## Lattice parameter b and density for crystals of space group Cmc2_1 that contain oxygen

The table lists the lattice parameter b and density of 6 crystals of space group Cmc2_1 that contain oxygen, calculated with PBEsol in ABINIT.

| crystal | b (Å) | density (g/cm³) |
|---|---|---|
| Na2GeO3 | 6.25 | 3.3 |
| Na2SiO3 | 6.09 | 2.6 |
| Si2N2O | 5.52 | 2.8 |
| Ge2N2O | 5.79 | 4.5 |
| Ti2N2O | 5.98 | 2.9 |
| Na2VO3 | 6.29 | 2.9 |

Knowing the lattice parameter b of a crystal in this table says little about its density. The density is highest for Ge2N2O and lowest for Na2SiO3, with values of 4.5 g/cm³ and 2.6 g/cm³.